Crystals of space group P2/m and their calculated density of states near the Fermi level and Fermi velocity

For 7 crystals of space group P2/m, the density of states near the Fermi level and Fermi velocity were calculated with LDA, using Quantum ESPRESSO, and are collected in the table that follows. Before these calculations, the structures were relaxed with a different method, PBE. It should be kept in mind that the mean atomic mass follows from the formula alone and is not a computed result.

| crystal | DOS within 0.2 eV of the Fermi level (states/eV per atom) | mean atomic mass (u) | mean Fermi velocity (×10⁵ m/s) |
|---|---|---|---|
| PtIr3 | 1.306 | 193 | 4.658 |
| AgW3 | 0.659 | 165 | 3.715 |
| Cu2AgIr | 0.751 | 107 | 3.815 |
| Ni2PdPt | 1.675 | 105 | 2.484 |
| CoNi2Pt | 1.417 | 93 | 2.466 |
| Ni3Pt | 1.561 | 93 | 2.539 |
| NiCu2Ag | 0.541 | 73 | 4.819 |

In most cases, the crystals whose Fermi velocity is higher are those whose density of states near the Fermi level is lower. Consider, as a counterexample, PtIr3 and AgW3. The Fermi velocity is 4.658 ×10⁵ m/s for PtIr3 and 3.715 ×10⁵ m/s for AgW3, whereas the density of states near the Fermi level is 1.306 states/eV per atom and 0.659 states/eV per atom, so the density of states near the Fermi level of PtIr3 is higher despite its higher Fermi velocity. The 4 crystals that contain platinum have a mean Fermi velocity of 3.037 ×10⁵ m/s, the others one of 4.116 ×10⁵ m/s. Of the crystals in the table, NiCu2Ag has the highest Fermi velocity, at 4.819 ×10⁵ m/s, and CoNi2Pt the lowest, at 2.466 ×10⁵ m/s.